### Formation energy and mean nearest-neighbour distance across crystals of two elements

This brief covers 13 crystals of two elements. The formation energy and mean nearest-neighbour distance in the table come from my PET-OMat-S+D3(BJ) calculations in UPET. The mean atomic mass needs no calculation. It is fixed by the formula.

| crystal | formation energy (eV/atom) | mean atomic mass (u) | mean nearest-neighbour distance (Å) |
|---|---|---|---|
| ZrCl4 (P2/c) | -2.111 | 46.6 | 2.3944 |
| CdI2 (P-3m1) | -0.869 | 122.1 | 3.0009 |
| Bi3Sb5 (R3m) | 0.023 | 154.5 | 2.9628 |
| AlN (wurtzite) | -1.557 | 20.5 | 1.8881 |
| InI (Cmcm) | -0.702 | 120.9 | 3.2447 |
| Ga3Fe (P4_2/mnm) | -0.254 | 66.3 | 2.3568 |
| SeS5 (C2) | -0.080 | 39.9 | 2.1013 |
| NbP (I4_1md) | -1.062 | 61.9 | 2.5185 |
| InN (wurtzite) | -0.051 | 64.4 | 2.1691 |
| InSe (R3m) | -0.490 | 96.9 | 2.6633 |
| CaBr2 (Pnnm) | -2.330 | 66.6 | 2.8822 |
| SiC (P6_3mc) | -0.310 | 20.0 | 1.8811 |
| Tl2Te5 (I4/m) | -0.021 | 149.5 | 2.9464 |

- InI has the largest mean nearest-neighbour distance here (3.2447 Å), while SiC has the smallest (1.8811 Å).
- I see a tendency for a larger mean nearest-neighbour distance to go with a higher mean atomic mass. It is not without exceptions.
- ZrCl4 and InN do not fit the tendency. With 2.3944 Å against 2.1691 Å, ZrCl4 has the larger mean nearest-neighbour distance, while its mean atomic mass of 46.6 u is lower than the 64.4 u of InN.
- InI compared with Bi3Sb5 is a further case. Its mean nearest-neighbour distance is larger (3.2447 Å vs. 2.9628 Å), and its mean atomic mass is nevertheless lower (120.9 u vs. 154.5 u).